### Crystals of space group Amm2: calculated longitudinal speed of sound, formation energy and bulk modulus

This table gathers calculated values of the longitudinal speed of sound, formation energy and bulk modulus for 9 crystals of space group Amm2. All of them come from PET-MAD-S 1.6 calculations run in UPET.

```json
[
  {"crystal": "Ge4SnPb3", "longitudinal speed of sound (km/s)": 3.2, "formation energy (eV/atom)": 0.18, "bulk modulus (GPa)": 46.5},
  {"crystal": "LiAg3Pd2H4", "longitudinal speed of sound (km/s)": 3.4, "formation energy (eV/atom)": -0.05, "bulk modulus (GPa)": 73.5},
  {"crystal": "Ca2ZnAg", "longitudinal speed of sound (km/s)": 3.8, "formation energy (eV/atom)": -0.29, "bulk modulus (GPa)": 35.6},
  {"crystal": "GaIn3Sb3P", "longitudinal speed of sound (km/s)": 3.8, "formation energy (eV/atom)": -0.25, "bulk modulus (GPa)": 48.4},
  {"crystal": "VTlF8", "longitudinal speed of sound (km/s)": 3.9, "formation energy (eV/atom)": -2.54, "bulk modulus (GPa)": 49.5},
  {"crystal": "TaNbMoP3", "longitudinal speed of sound (km/s)": 6.3, "formation energy (eV/atom)": -0.91, "bulk modulus (GPa)": 175.7},
  {"crystal": "ThLaW2B8", "longitudinal speed of sound (km/s)": 6.6, "formation energy (eV/atom)": -0.57, "bulk modulus (GPa)": 201.0},
  {"crystal": "ZrTi2WSi8", "longitudinal speed of sound (km/s)": 6.7, "formation energy (eV/atom)": -0.42, "bulk modulus (GPa)": 140.1},
  {"crystal": "Si22SnC", "longitudinal speed of sound (km/s)": 7.9, "formation energy (eV/atom)": 0.08, "bulk modulus (GPa)": 89.0}
]
```

Looking at the bulk modulus column, ThLaW2B8 stands at the top with 201.0 GPa, whereas Ca2ZnAg, at 35.6 GPa, has the lowest bulk modulus of the table. The two properties tend to move together: where the bulk modulus is higher, the longitudinal speed of sound is usually higher too. One exception is TaNbMoP3 compared with Si22SnC. Although the bulk modulus of TaNbMoP3 is higher, at 175.7 GPa against 89.0 GPa, its longitudinal speed of sound of 6.3 km/s is lower than the 7.9 km/s of Si22SnC.